For 19 crystals of the Cu3Au type, lattice parameter a and density were computed with rSCAN, using VASP, and are collected below. Mean atomic mass comes from the chemical formula, not from the calculations.

| crystal | mean atomic mass (u) | a (Å) | density (g/cm³) |
|---|---|---|---|
| LaPb3 | 190.13 | 4.94 | 10.4 |
| Mg3Sn | 47.91 | 4.45 | 3.6 |
| Mg3P | 25.97 | 4.20 | 2.3 |
| Al3In | 48.94 | 4.20 | 4.4 |
| YPt3 | 168.54 | 4.10 | 16.3 |
| ScGa3 | 63.53 | 4.07 | 6.3 |
| LuPt3 | 190.05 | 4.06 | 18.9 |
| InPt3 | 175.01 | 4.02 | 17.9 |
| Pd3Sn | 109.49 | 4.00 | 11.3 |
| LiGa3 | 54.03 | 4.00 | 5.6 |
| ScPt3 | 157.55 | 3.98 | 16.6 |
| TiPt3 | 158.28 | 3.92 | 17.4 |
| HfRh3 | 121.81 | 3.91 | 13.5 |
| FePt3 | 160.27 | 3.89 | 18.1 |
| Fe3Pt | 90.65 | 3.74 | 11.5 |
| Cu3Au | 96.90 | 3.74 | 12.3 |
| InNi3 | 72.72 | 3.70 | 9.6 |
| Co3Pd | 70.80 | 3.63 | 9.8 |
| FeCo3 | 58.16 | 3.53 | 8.8 |

No clear relation between lattice parameter a and density shows up in this table.